### Calculated mean nearest-neighbour distance, density and minimum direct gap of crystals of space group Pmm2

For 6 crystals of space group Pmm2, the table gives the mean nearest-neighbour distance, density and minimum direct gap. These are calculated values, obtained with LDA in SIESTA 5.4.2. The mean atomic mass is fixed by the composition, so it is given here without any calculation.

| crystal | mean atomic mass (u) | mean nearest-neighbour distance (Å) | density (g/cm³) | minimum direct gap (eV) |
|---|---|---|---|---|
| Zr2HfTiO8 | 45 | 2.12 | 7.296 | 1.78 |
| SrCaPI | 71 | 2.82 | 3.009 | 1.10 |
| BaSrZr2O6 | 50 | 2.20 | 5.955 | 3.42 |
| AlIn3As4 | 84 | 2.53 | 5.311 | 0.23 |
| In2BrClO2 | 63 | 2.29 | 5.325 | 2.13 |
| W3MoS8 | 75 | 2.39 | 7.375 | 1.42 |

In most of the table, the mean atomic mass grows with the mean nearest-neighbour distance, so that a larger mean nearest-neighbour distance tends to come with a higher mean atomic mass. One exception: SrCaPI has a larger mean nearest-neighbour distance than AlIn3As4 (2.82 Å against 2.53 Å), while its mean atomic mass is lower (71 u against 84 u). The mean nearest-neighbour distance is largest for SrCaPI, at 2.82 Å, and smallest for Zr2HfTiO8, at 2.12 Å.